**Films with (10-10) faces that contain carbon compared by ionisation energy and electron affinity**

Here you will find 7 films with (10-10) faces that contain carbon, each with its ionisation energy and electron affinity as calculated in GPAW 26.7.0 at the PBE level. Each crystal structure had first been relaxed with PBEsol, and these calculations build on that.

```
crystal             crystal structure                     film  ionisation energy (eV)  electron affinity (eV)
Al5InSeC3S2(10-10)                  –  10 Å, In at the surface                    4.43                     3.5
Al6SeC3S2(10-10)                    –  10 Å, Al at the surface                    4.72                     3.2
Al5GaSeC3S2(10-10)                  –  10 Å, Ga at the surface                    4.93                     3.4
SiC(10-10)                  NiAs type                    5.0 Å                    5.78                     5.7
HfC(10-10)                     P6_3mc                    9.8 Å                    3.39                     3.4
ScAl5SeC3S2(10-10)                  –  10 Å, Sc at the surface                    3.35                     1.9
ZrSiC2(10-10)                  P6_3mc                    8.5 Å                    3.11                     3.0
```

In general, where the ionisation energy is higher, the electron affinity is larger too, with some exceptions. It does not hold for Al6SeC3S2(10-10) and HfC(10-10). Here the crystal with the higher ionisation energy, Al6SeC3S2(10-10) (4.72 eV against 3.39 eV), is also the one whose electron affinity is smaller (3.2 eV against 3.4 eV). The ionisation energy ranges from 3.11 eV for ZrSiC2(10-10) up to 5.78 eV for SiC(10-10).